**Calculated minimum optical phonon frequency, shear modulus and maximum zone-centre phonon frequency without LO shift of crystals of space group C2**

Values: minimum optical phonon frequency, shear modulus and maximum zone-centre phonon frequency without LO shift of 11 crystals of space group C2, obtained from PBEsol calculations run in VASP 6.6.1.

```
crystal      min. optical phonon at Γ (cm⁻¹)  shear modulus (GPa)  max. phonon at Γ, no LO shift (cm⁻¹)
Si3Ge2SnN8                             128.5               101.49                                 940.2
Ga2In3P5                                80.1                39.18                                 360.5
Zn2Cd2Te3Se                             41.4                18.97                                 202.7
B3SbO6                                 133.9                34.14                                1460.6
In3Cu5O4                                23.9                 6.34                                 659.1
Ti2GeO6                                 80.6                12.30                                 953.2
HfSi3Ge2N8                             106.8                92.53                                 936.5
SiGeS2O2                                69.9                21.35                                1024.7
LuYSi2O7                               102.1                63.55                                1070.3
Al2Cu2TeS3                              67.8                32.10                                 421.3
Si3CO8                                  80.6                49.26                                1174.7
```

Crystals with a higher shear modulus mostly have a higher minimum optical phonon frequency as well. LuYSi2O7 goes against this: its shear modulus is higher than that of B3SbO6 (63.55 GPa against 34.14 GPa), yet its minimum optical phonon frequency is lower (102.1 cm⁻¹ against 133.9 cm⁻¹). The shear modulus is highest for Si3Ge2SnN8, at 101.49 GPa, and lowest for In3Cu5O4, at 6.34 GPa. For the 5 crystals that contain silicon, the shear modulus averages 65.64 GPa. For the others it averages 23.84 GPa.

Such calculations cannot tell whether each of these crystals can be made. Some exist only on paper.